# Computed band gap and ionisation energy of films with (11-20) faces that contain phosphorus

The table lists the band gap and ionisation energy of 13 films with (11-20) faces that contain phosphorus, which we calculate with HSE06 in VASP. Before these calculations, we relax the crystal structures with PBE.

| crystal | crystal structure | film | band gap (eV) | ionisation energy (eV) |
|---|---|---|---|---|
| Al2PN(11-20) | P3m1 | 3.5 Å | 3.6 | 6.350 |
| Al4GaP5(11-20) | R3m | 3.9 Å | 3.0 | 6.451 |
| AlGa2SbP2(11-20) | P3m1 | 4.1 Å | 2.5 | 5.908 |
| In2SbP(11-20) | P3m1 | 4.4 Å | 2.3 | 5.650 |
| In3As2P(11-20) | P3m1 | 8.6 Å | 1.6 | 5.424 |
| In4SbAsP2(11-20) | – | 9 Å, As at the surface | 1.4 | 5.342 |
| Li3LaSbP(11-20) | P3m1 | 8.9 Å | 1.3 | 4.132 |
| In2PN(11-20) | P3m1 | 7.8 Å | 1.2 | 5.645 |
| Al4Sb2AsP(11-20) | R3m | 10.5 Å | 1.2 | 5.407 |
| GaIn2As2P(11-20) | P3m1 | 6.3 Å | 1.2 | 5.487 |
| K4BeAsP(11-20) | R3m | 11.3 Å | 1.1 | 2.929 |
| K4ZnP2(11-20) | R-3m | 14.2 Å | 1.0 | 3.049 |
| InBPN(11-20) | R3m | 8.5 Å | 0.9 | 5.216 |

Sorting by band gap, we find that the ionisation energy mostly rises along with it. In4SbAsP2(11-20) departs from this tendency. Its band gap is larger than that of In2PN(11-20) (1.4 eV against 1.2 eV), but its ionisation energy is lower (5.342 eV against 5.645 eV).

Grouping the 4 crystals that contain aluminium gives a mean band gap of 2.6 eV. Outside this group the mean is 1.3 eV. Among the crystals, Al2PN(11-20) reaches the largest band gap with 3.6 eV, while InBPN(11-20) shows the smallest band gap with 0.9 eV.